Calculated minimum optical phonon frequency and lattice parameter a of crystals of space group P-4m2

Listed below are 8 crystals of space group P-4m2 together with their minimum optical phonon frequency and lattice parameter a. These values were obtained from calculations with optB88-vdW performed in CP2K.

```
crystal   min. optical phonon at Γ (cm⁻¹)  a (Å)
Pt2NCl                              99.72  3.069
Pt2BrN                              90.81  3.155
GeSn2C                              78.56  3.997
Ga2SbAs                             73.00  4.262
ZnSnAs2                             65.02  4.252
GaBSb2                              57.78  4.050
GePb2C                              48.60  4.108
GaIn5As6                           -63.18  4.346
```

In most cases, a larger lattice parameter a was accompanied by a lower minimum optical phonon frequency. This did not hold for Ga2SbAs and GaBSb2. The lattice parameter a of Ga2SbAs, 4.262 Å, exceeded that of GaBSb2, 4.050 Å, but the minimum optical phonon frequency of Ga2SbAs was higher, at 73.00 cm⁻¹ against 57.78 cm⁻¹. Among the crystals in the table, 3 contain gallium. Their mean minimum optical phonon frequency was 22.53 cm⁻¹, while that of the others was 76.54 cm⁻¹. Of the crystals in the table, Pt2NCl had the highest minimum optical phonon frequency, at 99.72 cm⁻¹, and GaIn5As6 the lowest, at -63.18 cm⁻¹.

Negative entries in the phonon frequency table represented imaginary frequencies. Their presence showed that the structure was unstable in this form.